Calculated formation energy, Young's modulus and longitudinal speed of sound of crystals that contain strontium

Calculated values of the formation energy, Young's modulus and longitudinal speed of sound are given below for 10 crystals that contain strontium. They were obtained with MACE-MPA-0+D3(BJ), using MACE.

```
crystal         structure  formation energy (eV/atom)  Young's modulus (GPa)  longitudinal speed of sound (km/s)
Sr6GeSnO2            Pmma                      −1.611                  96.01                                4.65
SrSn2PbO6            Pmm2                      −2.052                 193.17                                5.53
SrZn2O3              Immm                      −2.038                 156.44                                5.94
SrCa2O3              Immm                      −2.962                  98.03                                6.04
Sr2ZrPbO6          P4/mmm                      −2.646                 184.09                                6.08
Ba2Sr2ZrHf3O12        P-1                      −3.584                 224.78                                6.13
Ba2SrSn3O9           Cmmm                      −2.464                 215.42                                6.16
BaSr2Hf3O9          P-3m1                      −3.615                 249.62                                6.24
SrCaHf2O6          P4/mmm                      −3.549                 231.50                                6.48
BaSrZrSnO6         P4/mmm                      −2.958                 218.63                                6.58
```

In general, a higher longitudinal speed of sound is accompanied by a higher Young's modulus, although the relation is not strict. Comparison of SrCa2O3 with SrSn2PbO6 shows a departure from this pattern. The longitudinal speed of sound of SrCa2O3 is higher (6.04 km/s compared with 5.53 km/s), whereas its Young's modulus is lower (98.03 GPa compared with 193.17 GPa). The values of the longitudinal speed of sound extend from 4.65 km/s, obtained for Sr6GeSnO2, up to 6.58 km/s, obtained for BaSrZrSnO6. The 4 crystals that contain barium have a mean longitudinal speed of sound of 6.28 km/s, while the mean for the remaining crystals is 5.79 km/s.

Whether each of these crystals can actually be made is not established by such calculations. Some are known only as computed structures.